Calculated band gaps of crystals of space group P-4m2

Calculations with TPSS in Quantum ESPRESSO gave the band gaps listed here for 6 crystals of space group P-4m2. Before these calculations, the crystal structures were relaxed with PBE. The mean atomic mass followed directly from the chemical formula.

| crystal | mean atomic mass (u) | band gap (eV) |
|---|---|---|
| B2PN | 16.65 | 0.59 |
| ZnBeS2 | 34.63 | 3.26 |
| MgZnS2 | 38.45 | 2.75 |
| YNbO4 | 40.97 | 1.82 |
| LaNbO4 | 49.30 | 1.49 |
| CdZnS2 | 60.48 | 1.55 |

We saw no clear link between the mean atomic mass and the band gap of these crystals.